### Results for crystals of three elements: maximum zone-centre phonon frequency without LO shift, maximum atomic spin moment and band gap

We calculated the maximum zone-centre phonon frequency without LO shift, maximum atomic spin moment and band gap of 6 crystals of three elements. The calculations used r2SCAN and were run in GPAW.

| crystal | max. phonon at Γ, no LO shift (cm⁻¹) | max. spin moment of an atom (μB) | band gap (eV) |
|---|---|---|---|
| ZnCo2Ge (Heusler) | 249 | 0.55 | 0.00 |
| CrCuS2 (R3m) | 406 | 2.82 | 0.50 |
| AlFeCo2 (Heusler) | 364 | 2.91 | 0.00 |
| Li2CoCl4 (Cmmm) | 375 | 2.56 | 0.00 |
| MnAlAu2 (Heusler) | 207 | 3.97 | 0.00 |
| Al2CoPt (Heusler) | 327 | 1.30 | 0.00 |

In general, a higher maximum zone-centre phonon frequency without LO shift goes with a larger band gap. The highest maximum zone-centre phonon frequency without LO shift belongs to CrCuS2, at 406 cm⁻¹. The lowest belongs to MnAlAu2, at 207 cm⁻¹.